Computed lattice parameter a, minimum direct gap, formation energy and density of crystals of space group R-3

I ran PBE+D3 calculations in SIESTA for 6 crystals of space group R-3, and the table gives their lattice parameter a, minimum direct gap, formation energy and density.

| crystal | a (Å) | minimum direct gap (eV) | formation energy (eV/atom) | density (g/cm³) |
|---|---|---|---|---|
| BiI3 | 7.53 | 2.34 | -1.0045 | 5.9 |
| SbI3 | 7.41 | 2.02 | -0.8971 | 5.2 |
| AsI3 | 7.12 | 1.94 | -0.7595 | 5.2 |
| PI3 | 6.96 | 1.85 | -0.6261 | 5.0 |
| LiBiO3 | 5.56 | 0.98 | -1.2015 | 6.8 |
| ZnSnO3 | 5.40 | 1.29 | -1.5744 | 6.5 |

The lattice parameter a is largest for BiI3 (7.53 Å) and smallest for ZnSnO3 (5.40 Å). Where the lattice parameter a is larger, the minimum direct gap is mostly larger too. The tendency does not hold for LiBiO3 and ZnSnO3. With 5.56 Å against 5.40 Å, LiBiO3 has the larger lattice parameter a, but its minimum direct gap, 0.98 eV, is smaller than that of ZnSnO3, 1.29 eV.